## Films with (010) faces: surface energy and mean nearest-neighbour distance

The values of surface energy and mean nearest-neighbour distance in the table come from SevenNet-l3i5 calculations in SevenNet on 7 films with (010) faces.

| crystal | crystal structure | film | surface energy (J/m²) | mean nearest-neighbour distance (Å) |
|---|---|---|---|---|
| SrVN2(010) | P2_1/c | 7.3 Å | 0.9 | 1.96 |
| AlGa2InP4(010) | Cm | 7.9 Å | 0.6 | 2.37 |
| Pb5Se4S(010) | Immm | 6.2 Å | 0.1 | 2.81 |
| HfTiSi2(010) | P2_1/m | 3.7 Å | 2.0 | 2.48 |
| TiSe(010) | Pnma | 3.4 Å | 0.6 | 2.56 |
| Al2GaBi3(010) | Imm2 | 13.5 Å | 0.3 | 2.75 |
| Ag2O3(010) | Fdd2 | 12.9 Å | 0.8 | 2.02 |

A larger mean nearest-neighbour distance tends to go with a lower surface energy in this set. One exception involves HfTiSi2(010) and Ag2O3(010). The mean nearest-neighbour distance of HfTiSi2(010) is larger (2.48 Å against 2.02 Å), but its surface energy is higher (2.0 J/m² against 0.8 J/m²).